This table gives 12 crystals of space group P3m1 that contain sulfur with their mean nearest-neighbour distance and density, calculated in VASP with rev-vdW-DF2.

```
crystal      mean nearest-neighbour distance (Å)  density (g/cm³)
Zr2HfSe3S3                                2.6010             5.42
Nb3MoSe6S2                                2.5480             6.02
W2Sn2Se7S                                 2.6348             7.32
In4Se3S                                   2.6406             5.17
ZrVSnS6                                   2.5117             4.01
Fe3Cu3Se5S                                2.3334             5.67
Nb2Mo2SeS7                                2.4541             5.00
ReSnTe2S2                                 2.8310             7.44
Mo4Te2Se3S3                               2.5237             6.54
Mo3Se5S                                   2.5278             6.69
Pt2Se3S                                   2.5015             9.17
WMoSeS3                                   2.4364             6.79
```

Sorting by mean nearest-neighbour distance gives no clear trend in density.